Here 8 point defects in crystals that contain tungsten are compared by their density of states near the Fermi level and distance to the site's neighbours, each value calculated with PBEsol as implemented in VASP.

| crystal | crystal structure | defect | DOS within 0.4 eV of the Fermi level (states/eV per atom) | mean distance to neighbours (Å) |
|---|---|---|---|---|
| Hf3W3C5 | Cm | 20% B | 0.29 | 2.25 |
| TaWCN | Pmm2 | 25% O, −2% biaxial strain in the (001) plane | 0.12 | 2.20 |
| TaWN2 | Pmm2 | 25% O | 0.52 | 2.26 |
| WMo | Pmmm | 6.25% Zr | 0.51 | 2.77 |
| ZrWN2 | P-6m2 | Ti-doped, cell of 32 atoms | 0.39 | 2.03 |
| W2Mo3N5 | P-6m2 | 25% Hf | 0.48 | 2.28 |
| W2SiGeO8 | Cmmm | 6.25% N | 0.15 | 1.77 |
| Ni3W2Si | P6_3/mmc | 25% Nb | 1.03 | 2.78 |

- Of all entries, Ni3W2Si with 25% Nb shows the highest density of states near the Fermi level (1.03 states/eV per atom), while TaWCN with 25% O shows the lowest (0.12 states/eV per atom).
- If the rows are compared pairwise, the one with the higher density of states near the Fermi level usually also has the larger distance to the site's neighbours.
- Compare TaWN2 with 25% O with WMo with 6.25% Zr. With 0.52 states/eV per atom against 0.51 states/eV per atom, TaWN2 with 25% O has the higher density of states near the Fermi level, and still its distance to the site's neighbours is smaller: 2.26 Å against 2.77 Å.